## Films with (110) faces that contain antimony: calculated ionisation energy and mean nearest-neighbour distance

This table collects the calculated ionisation energy and mean nearest-neighbour distance of 15 films with (110) faces that contain antimony. The unnamed code serves for all calculations, which use r2SCAN.

| crystal | crystal structure | film | ionisation energy (eV) | mean nearest-neighbour distance (Å) |
|---|---|---|---|---|
| BSbO4(110) | I4_1/amd | 4.4 Å | 8.4 | 1.600 |
| Be5Sn5Sb4P6(110) | – | 10 Å, Sb at the surface | 4.8 | 2.282 |
| NbRuSb(110) | half-Heusler | 4.4 Å | 4.1 | 2.448 |
| Ga2SbAs(110) | – | 9 Å, As at the surface | 4.8 | 2.518 |
| BeSnSb2(110) | I-42d | 14.9 Å | 4.7 | 2.539 |
| Ti2GaPt2Sb(110) | I-42d | 10.7 Å | 4.2 | 2.547 |
| In2SbP(110) | – | 8 Å, Sb at the surface | 4.6 | 2.587 |
| Hf2InPt2Sb(110) | I-42d | 4.5 Å | 4.1 | 2.625 |
| GaSb(110) | – | 9 Å, Sb at the surface | 4.6 | 2.630 |
| YPtSb(110) | half-Heusler | 4.6 Å | 3.5 | 2.678 |
| In2SbAs(110) | I-42d | 13.4 Å | 4.9 | 2.685 |
| Ga5Bi3Sb2(110) | – | 11 Å, Sb at the surface | 4.5 | 2.697 |
| AuSbTe(110) | C2/c | 12.6 Å | 4.9 | 2.701 |
| In5Sb3P2(110) | – | 12 Å, P at the surface | 5.0 | 2.701 |
| InSb(110) | zinc blende | 11.6 Å | 4.7 | 2.825 |

The table spans ionisation energy values between 3.5 eV, for YPtSb(110), and 8.4 eV, for BSbO4(110). The ionisation energy and the mean nearest-neighbour distance show no clear relation in this table. The 3 crystals that contain platinum have a mean ionisation energy of 3.9 eV, and the remaining ones a mean ionisation energy of 5.0 eV.